Mean nearest-neighbour distance and density of states near the Fermi level of crystals of space group I4/mmm that contain tellurium

Values of mean nearest-neighbour distance and density of states near the Fermi level for 9 crystals of space group I4/mmm that contain tellurium are given below. They were calculated with VASP at the PBE level. Mean atomic masses are given from the formula and are not calculation results.

```
crystal  mean nearest-neighbour distance (Å)  mean atomic mass (u)  DOS within 0.2 eV of the Fermi level (states/eV per atom)
Ta2Te5                                 2.649                   143                                                        0.7
Ga2TeS2                                2.698                    66                                                        0.7
Bi2TeO2                                2.584                   116                                                        0.0
In2TeS2                                2.855                    84                                                        0.8
Dy2TeO2                                2.502                    97                                                        2.6
Zn5Te4S                                2.660                    87                                                        0.3
AgTe2Se                                2.918                   111                                                        0.4
Cd5Te4S                                2.885                   110                                                        0.3
In2TeO2                                2.448                    78                                                        0.2
```

AgTe2Se has the largest mean nearest-neighbour distance in the table, at 2.918 Å. In2TeO2 has the smallest, at 2.448 Å. No clear link between the mean nearest-neighbour distance and the density of states near the Fermi level is seen here.